Below: density, volume per atom, shear modulus and formation energy for 13 crystals of space group R3m, as calculated with MACE-MPA-0+D3(BJ) in MACE.

```
crystal      density (g/cm³)  volume per atom (Å³)  shear modulus (GPa)  formation energy (eV/atom)
BiAsTe2S                6.59                  28.8                12.58                     −0.1765
NbAg3Te3Se              5.99                  30.4                12.07                     −0.1789
Al5Sb2As3               4.03                  24.9                29.42                     −0.2586
CuSiAsS                 4.43                  18.6                31.81                     −0.3084
MgZn3CdTe5              5.24                  30.8                15.69                     −0.4460
Ga2TeSe                 5.33                  27.0                18.42                     −0.4462
In8Se7S                 5.21                  29.9                14.77                     −0.5160
ScSb3Te2Se4             5.98                  27.2                17.01                     −0.5935
Zn2PbI6                 6.01                  33.7                 8.28                     −0.8253
Sc2Al2InN5              5.28                  10.3               133.43                     −1.2821
Zn3CdO4                 5.88                  13.1                30.33                     −1.4342
ZnSnO3                  6.38                  12.1                37.16                     −1.6103
LiHO                    1.70                   7.8                31.86                     −1.6833
```

Sc2Al2InN5 came out with the highest shear modulus (133.43 GPa), while Zn2PbI6 had the lowest shear modulus (8.28 GPa). A higher shear modulus tended to go with a smaller volume per atom in this table. One case ran the other way: MgZn3CdTe5, with the higher shear modulus (15.69 GPa against 12.58 GPa for BiAsTe2S), had a volume per atom of 30.8 Å³, larger than the 28.8 Å³ of BiAsTe2S. CuSiAsS and LiHO had nearly the same shear modulus (31.81 GPa and 31.86 GPa) but clearly different values of volume per atom (18.6 Å³ and 7.8 Å³).